Density of states near the Fermi level, work function and net spin moment per atom across a set of films that contain iron

The table gives calculated values of the density of states near the Fermi level, work function and net spin moment per atom for 15 films that contain iron. The calculations were done in SIESTA with AM05. The crystal structures used here had been relaxed beforehand with a different method, PBEsol.

| crystal | crystal structure | film | DOS within 0.2 eV of the Fermi level (states/eV per atom) | work function (eV) | net moment per atom (μB) |
|---|---|---|---|---|---|
| Fe4Ni(100) | C2/m | 5.7 Å | 1.09 | 3.80 | 2.331 |
| Fe2Co(010) | Fmmm | 7.9 Å | 0.94 | 4.63 | 2.318 |
| FeCo(010) | P2_1/m | 7.9 Å | 1.01 | 4.70 | 2.212 |
| FeCo3(001) | C2/c | 8.1 Å | 1.11 | 4.89 | 1.833 |
| Fe3Ni2(100) | C2/m | 11.3 Å | 1.04 | 4.28 | 1.799 |
| FePt(110) | P4/mmm | 7.6 Å | 1.13 | 4.77 | 1.710 |
| FeNi(110) | P4/mmm | 8.7 Å | 0.87 | 4.21 | 1.685 |
| MnFeTe2(10-10) | P-3m1 | 3.5 Å | 1.18 | 4.39 | 1.536 |
| FeCo2Ni3(110) | P4mm | 3.5 Å | 1.42 | 4.48 | 1.442 |
| FeNi3(111) | – | 8 Å, Ni at the surface | 0.84 | 4.79 | 1.175 |
| Fe2O3(0001) | R-3c | 6.6 Å | 0.80 | 3.88 | 0.933 |
| KFe2As2(101) | I4/mmm | 3.6 Å | 0.64 | 4.00 | 0.867 |
| LaFeGe3(100) | I4mm | 4.3 Å | 0.80 | 3.80 | 0.472 |
| FeP(100) | Pnma | 10.2 Å | 0.78 | 4.76 | 0.378 |
| FeNiAs2(11-20) | – | 7 Å, Fe at the surface | 0.77 | 4.73 | 0.344 |

- Crystals with a larger net spin moment per atom mostly have a higher density of states near the Fermi level as well, although this is a tendency and not a strict rule.
- Fe2Co(010) departs from this tendency: its net spin moment per atom is larger than that of FeCo2Ni3(110) (2.318 μB against 1.442 μB), yet its density of states near the Fermi level is lower (0.94 states/eV per atom against 1.42 states/eV per atom).
- FeCo(010) and MnFeTe2(10-10) also go against the tendency. Although FeCo(010) has a larger net spin moment per atom than MnFeTe2(10-10), at 2.212 μB versus 1.536 μB, the density of states near the Fermi level of FeCo(010) is lower, with 1.01 states/eV per atom against 1.18 states/eV per atom for MnFeTe2(10-10).
- The mean net spin moment per atom is 1.951 μB for the 4 crystals that contain cobalt and 1.203 μB for the others.
- Among these crystals, the net spin moment per atom is largest for Fe4Ni(100) (2.331 μB) and smallest for FeNiAs2(11-20) (0.344 μB).